## Point defects in crystals that contain silicon: gap between filled and empty levels and maximum atomic spin moment

Here are 10 point defects in crystals that contain silicon. For each I give the gap between filled and empty levels and maximum atomic spin moment as I calculated them at the HSE03 level with VASP. The crystal structures I started from were relaxed with PBEsol.

\begin{tabular}{lrrrr}
\hline
crystal & crystal structure & defect & gap between filled and empty levels (eV) & max. spin moment of an atom (μB) \\
\hline
SiGe5N8 & Pm & Ge vacancy (site 3 of 5), cell of 27 atoms & 0.000 & 0.80 \\
Si3N4 & P6\_3/m & Si vacancy, cell of 27 atoms & 0.000 & 0.77 \\
TiSiC2 & P6\_3mc & Sc-doped, cell of 32 atoms & 0.000 & 0.13 \\
SiGe2Sn3N8 & C2/m & Ga-doped, cell of 28 atoms & 0.000 & 0.14 \\
SiSn3O8 & Cmmm & Sn vacancy (site 1 of 2), cell of 23 atoms & 0.190 & 0.70 \\
Si & Cmcm & Si vacancy (site 2 of 3), cell of 59 atoms & 0.198 & 0.00 \\
SiGe2SnO8 & Imm2 & 25\% B & 0.271 & 0.31 \\
TiSiN2O & Cc & 25\% Cl & 1.145 & 0.63 \\
Si3Ge3N8 & P-6 & C-doped, cell of 28 atoms & 1.522 & 0.41 \\
SiO2 & Ima2 & 12.5\% N & 2.562 & 0.57 \\
\hline
\end{tabular}

If I take only the 4 crystals that contain oxygen, the gap between filled and empty levels averages 1.042 eV. The others average 0.287 eV. In this table, gap between filled and empty levels does not follow maximum atomic spin moment in any consistent direction.